# Computed values for films that contain oxygen: surface energy, minimum direct gap and ionisation energy

Calculated with RPBE in SIESTA 5.4.2, the surface energy, minimum direct gap and ionisation energy of 8 films that contain oxygen are set out below.

```json
[
  {"crystal": "SiO2(100)", "crystal structure": "rutile", "film": "6.3 Å", "surface energy (J/m²)": 0.895, "minimum direct gap (eV)": 4.4, "ionisation energy (eV)": 8.61},
  {"crystal": "ZrSiO4(110)", "crystal structure": "I4_1/amd", "film": "7.0 Å", "surface energy (J/m²)": 1.028, "minimum direct gap (eV)": 4.1, "ionisation energy (eV)": 7.49},
  {"crystal": "In2O3(10-11)", "crystal structure": "R-3c", "film": "9.2 Å", "surface energy (J/m²)": 1.210, "minimum direct gap (eV)": 0.7, "ionisation energy (eV)": 6.28},
  {"crystal": "GeO2(0001)", "crystal structure": "P3_221", "film": "5.8 Å", "surface energy (J/m²)": 1.358, "minimum direct gap (eV)": 1.8, "ionisation energy (eV)": 7.99},
  {"crystal": "SiGeO4(110)", "crystal structure": "I4_1md", "film": "6.5 Å", "surface energy (J/m²)": 0.633, "minimum direct gap (eV)": 2.5, "ionisation energy (eV)": 8.23},
  {"crystal": "Ta2O5(010)", "crystal structure": "Cmmm", "film": "13.1 Å", "surface energy (J/m²)": 0.484, "minimum direct gap (eV)": 1.9, "ionisation energy (eV)": 5.32},
  {"crystal": "TiO2(110)", "crystal structure": "rutile", "film": "6.6 Å", "surface energy (J/m²)": 0.186, "minimum direct gap (eV)": 2.3, "ionisation energy (eV)": 7.13},
  {"crystal": "ZnP2O6(001)", "crystal structure": "C2/c", "film": "7.1 Å", "surface energy (J/m²)": 0.993, "minimum direct gap (eV)": 2.0, "ionisation energy (eV)": 6.45}
]
```

There is a general tendency for a higher ionisation energy to be accompanied by a larger minimum direct gap. The tendency does not hold for GeO2(0001) and TiO2(110). Here the crystal with the higher ionisation energy, GeO2(0001) (7.99 eV against 7.13 eV), has the smaller minimum direct gap (1.8 eV against 2.3 eV).

The 3 crystals that contain silicon have a mean minimum direct gap of 3.7 eV, against 1.7 eV for the rest. Of the crystals listed, SiO2(100) has the largest minimum direct gap (4.4 eV) and In2O3(10-11) the smallest minimum direct gap (0.7 eV).